## Point defects in crystals that contain tellurium: maximum gap near the Fermi level and distance to the site's neighbours

This covers 6 point defects in crystals that contain tellurium. The maximum gap near the Fermi level and distance to the site's neighbours in the table were all obtained from PBE+D3 calculations in CP2K.

| crystal | crystal structure | defect | max. gap near the Fermi level (eV) | mean distance to neighbours (Å) |
|---|---|---|---|---|
| Sb2Te3 | R-3m | 7.14% Mg | 0.204 | 3.028 |
| ZnSnTe2 | R3m | Hg-doped, cell of 28 atoms | 0.400 | 2.816 |
| CdTe | zinc blende | As-doped, cell of 32 atoms | 0.616 | 2.597 |
| Sb2Te2S | P1 | Bi-doped, cell of 30 atoms | 0.298 | 2.840 |
| Cs2TeCl6 | Fm-3m | K-doped, cell of 36 atoms | 2.632 | 3.679 |
| ZnTe | zinc blende | I-doped, cell of 32 atoms | 1.112 | 2.871 |

Comparing the distance to the site's neighbours with the maximum gap near the Fermi level across the table, there is no clear pattern. The maximum gap near the Fermi level ranges from 0.204 eV for Sb2Te3 with 7.14% Mg up to 2.632 eV for K-doped Cs2TeCl6.